## Calculated minimum direct gaps for a set of crystals that contain lead

Here we give the minimum direct gaps for 12 crystals that contain lead. These are calculated values, obtained with PBEsol in SIESTA 5.4.2. The atomic positions and cell shapes had already been relaxed with r2SCAN, not with the method used for these calculations. The mean atomic mass is not a calculated result. It follows directly from the chemical formula.

| crystal | minimum direct gap (eV) | mean atomic mass (u) |
|---|---|---|
| Pb2SeS (R-3m) | 0.4 | 131.4 |
| Hg2Pb4SeS5 (P3m1) | 0.6 | 122.4 |
| Sn4PbTe3S2 (I4mm) | 0.2 | 112.9 |
| Cs4CdPb3Br12 (Im-3m) | 2.4 | 111.2 |
| HfSnPb2O6 (Pmm2) | 2.7 | 80.8 |
| HfSnPb2O6 (P4/mmm) | 2.4 | 80.8 |
| ZrSnPb2O6 (P4/mmm) | 2.3 | 72.0 |
| Zr2Pb4Sb2O13 (Imm2) | 2.0 | 69.7 |
| BaSn2PbO6 (P4/mmm) | 1.5 | 67.8 |
| BaSn2PbO6 (Amm2) | 1.1 | 67.8 |
| TiSnPb2O6 (P4/mmm) | 1.8 | 67.7 |
| Sr2TiPbO6 (Fm-3m) | 1.8 | 52.6 |

The minimum direct gap and the mean atomic mass appear to vary independently here.